## Surface energy, work function and density of states near the Fermi level for films with (100) faces

The surface energy, work function and density of states near the Fermi level given below for 7 films with (100) faces were obtained from PBEsol calculations performed with GPAW 26.7.0.

```
crystal          crystal structure    film  surface energy (J/m²)  work function (eV)  DOS within 0.2 eV of the Fermi level (states/eV per atom)
CoNiSi2(100)                  P2_1   8.8 Å                   2.28               5.042                                                      0.564
CoCu(100)                     C2/m  10.1 Å                   1.99               5.014                                                      0.932
CoMoGe2(100)                  P2_1  14.5 Å                   1.82               4.608                                                      0.531
AlCu(100)                     C2/m  10.8 Å                   1.74               4.116                                                      0.315
TiTaSi2Ge2(100)                 C2   4.3 Å                   1.65               4.407                                                      0.492
CaNiGeH(100)                P4/nmm   7.9 Å                   1.05               3.313                                                      0.201
Ba3LaAs2(100)                 Immm   7.0 Å                   0.50               2.441                                                      0.833
```

- The surface energy and the work function are positively correlated in this set, in that a higher surface energy usually goes together with a larger work function.
- The trend does not hold for AlCu(100) and TiTaSi2Ge2(100). The surface energy is higher for AlCu(100) (1.74 J/m²) than for TiTaSi2Ge2(100) (1.65 J/m²), but the work function of AlCu(100), 4.116 eV, is smaller than the 4.407 eV of TiTaSi2Ge2(100).
- The values of surface energy span the interval between 0.50 J/m², for Ba3LaAs2(100), and 2.28 J/m², for CoNiSi2(100).